Calculated values of densities for 19 crystals of two elements follow. Method: r2SCAN+D3(BJ). Program: VASP. Mean atomic mass is derived from composition and is not a calculated result.

```
crystal     structure  density (g/cm³)  mean atomic mass (u)
PtB         rock salt            14.99                   103
HfSb2          P4/nmm             9.83                   141
PtSe2       CdI2 type             9.31                   118
GaTl        rock salt             9.15                   137
PbTe        rock salt             8.13                   167
Bi2Se3           R-3m             7.66                   131
MoTe2          P2_1/m             7.57                   117
SbAs              R3m             6.38                    98
SnSe2       CdI2 type             5.82                    92
Te2Br    antifluorite             5.79                   112
CdS          wurtzite             4.77                    72
BaCu        rock salt             4.74                   100
TiAl          WC type             3.83                    37
TiO2         I4_1/amd             3.71                    27
AlN          P6_3/mmc             3.55                    20
MgO           WC type             3.54                    20
Si3N4           P-43m             3.41                    20
KBr         rock salt             2.81                    60
RbSi2          P4/mmm             2.11                    47
```

The highest density belongs to PtB (14.99 g/cm³), the lowest density to RbSi2 (2.11 g/cm³). A higher mean atomic mass tends to go with a higher density.

The tendency fails for PbTe compared with PtB: mean atomic mass 167 u against 103 u, yet density 8.13 g/cm³ against 14.99 g/cm³, so its density is lower despite its higher mean atomic mass. Compared with PtB, PbTe has heavier atoms yet a lower density. The cause is its larger volume per atom, 34.2 Å³ against 11.4 Å³.